### Crystals of space group P1 and their estimated Vickers hardness, Debye temperature and density

For 11 crystals of space group P1, the estimated Vickers hardness, Debye temperature and density were calculated with PET-MAD-S 1.6, using UPET, and the results are collected in the following table. Unlike the other columns, the mean atomic mass is not calculated but taken from the formula.

| crystal | estimated Vickers hardness (GPa) | mean atomic mass (u) | elastic Debye temperature (K) | density (g/cm³) |
|---|---|---|---|---|
| Ga2In4Sb3AsP2 | 4 | 91.74 | 249.26 | 5.4 |
| Ga4B2Sb3P3 | 8 | 63.23 | 390.64 | 5.2 |
| AlIn5SbAs3P2 | 4 | 84.13 | 258.08 | 5.1 |
| Ga4In4As3P5 | 6 | 69.86 | 315.26 | 4.9 |
| Al2GaInSbAs3 | 5 | 73.13 | 294.41 | 4.7 |
| Al3In3Sb2AsP3 | 5 | 69.73 | 297.92 | 4.5 |
| Al3Ga5P4N4 | 11 | 38.09 | 557.16 | 4.2 |
| Al2GaAs2P | 6 | 50.75 | 390.80 | 3.8 |
| Al3GaPN3 | 13 | 27.96 | 696.14 | 3.7 |
| Al7GaP4N4 | 12 | 27.41 | 671.51 | 3.1 |
| Al4B2P5N | 11 | 24.87 | 702.34 | 2.7 |

For the 4 crystals that contain nitrogen, the estimated Vickers hardness averages 12 GPa, against 5 GPa for the other crystals. A tendency can be seen in the table: a higher Debye temperature mostly comes with a higher estimated Vickers hardness. Al4B2P5N and Al7GaP4N4 form an exception: with Debye temperature values of 702.34 K and 671.51 K, the estimated Vickers hardness of Al4B2P5N (11 GPa) is lower than that of Al7GaP4N4 (12 GPa).